The table lists the minimum direct gap and ionisation energy of 16 films with (0001) faces. All values were calculated with PBEsol in the unnamed code.

```
crystal          crystal structure                     film  minimum direct gap (eV)  ionisation energy (eV)
Y2O3(0001)                   P-3m1                    5.8 Å                    4.139                    6.40
Sc2O3(0001)                  P-3m1                   22.2 Å                    3.987                    6.87
LiNbO3(0001)                   R-3                   18.9 Å                    3.986                    6.75
SiO2(0001)                  P3_221                    9.1 Å                    3.768                    8.37
GeO2(0001)                  P3_221                   15.2 Å                    3.513                    8.35
MgTiO3(0001)                   R-3                    4.6 Å                    3.502                    5.00
TiZnO3(0001)                   R-3                   18.4 Å                    3.147                    6.45
Si7S2O12(0001)                   –   13 Å, S at the surface                    2.933                    7.14
Si7Se2O12(0001)                  –  13 Å, Se at the surface                    2.423                    6.47
GaInO3(0001)                   R-3                    9.4 Å                    1.900                    6.44
SiGe(0001)                    R-3m          6.4 Å, H-capped                    1.412                    4.74
Si3As3N(0001)               P6_3/m                    5.7 Å                    1.040                    5.36
Ge3N4(0001)                 P6_3/m                    7.7 Å                    0.843                    5.98
InCu3O2(0001)                 R-3m                   13.0 Å                    0.259                    4.30
Sn3N4(0001)                 P6_3/m                    6.9 Å                    0.230                    5.27
Ge(0001)                  P6_3/mmc         13.1 Å, H-capped                    0.188                    4.28
```

Where the minimum direct gap is larger, the ionisation energy is usually higher too. Y2O3(0001) and Si7S2O12(0001) go against this tendency. The minimum direct gap of Y2O3(0001) is larger, at 4.139 eV against 2.933 eV. Yet its ionisation energy is lower, at 6.40 eV against 7.14 eV.